Calculations with GPAW 26.7.0 at the LDA level yielded the volume per atom, density and lattice parameter c reported below for 7 crystals of space group P3_221. Unlike the other columns, the mean atomic mass was obtained from the formula rather than from the calculations.

| crystal | volume per atom (Å³) | mean atomic mass (u) | density (g/cm³) | c (Å) |
|---|---|---|---|---|
| SiO2 | 12.3 | 20.0 | 2.7 | 5.3797 |
| GeO2 | 12.9 | 34.9 | 4.5 | 5.6415 |
| Te | 31.0 | 127.6 | 6.8 | 5.9164 |
| SiS2 | 20.3 | 30.7 | 2.5 | 6.7062 |
| GeS2 | 21.6 | 45.6 | 3.5 | 6.8837 |
| SiSe2 | 23.8 | 62.0 | 4.3 | 7.1275 |
| GeTe2 | 29.9 | 109.3 | 6.1 | 7.8159 |

Among the crystals in the table, Te has the highest density (6.8 g/cm³), whereas SiS2 has the lowest (2.5 g/cm³). In general, a higher density goes along with a higher mean atomic mass in this set. For SiO2 and SiS2 the tendency does not hold. With 2.7 g/cm³, the density of SiO2 is higher than the 2.5 g/cm³ of SiS2, yet its mean atomic mass, 20.0 u, is lower than 30.7 u. The atoms of SiS2 take up more room than those of SiO2 (20.3 Å³ against 12.3 Å³ per atom), and this outweighs their greater mass, so that SiS2 is the less dense of the two. For the 3 crystals that contain silicon, the mean density amounts to 3.2 g/cm³, whereas the other crystals have a mean of 5.2 g/cm³. The density shows no monotonic trend along the series SiO2 2.7 g/cm³, SiS2 2.5 g/cm³, SiSe2 4.3 g/cm³, where only one element changes, moving down its group.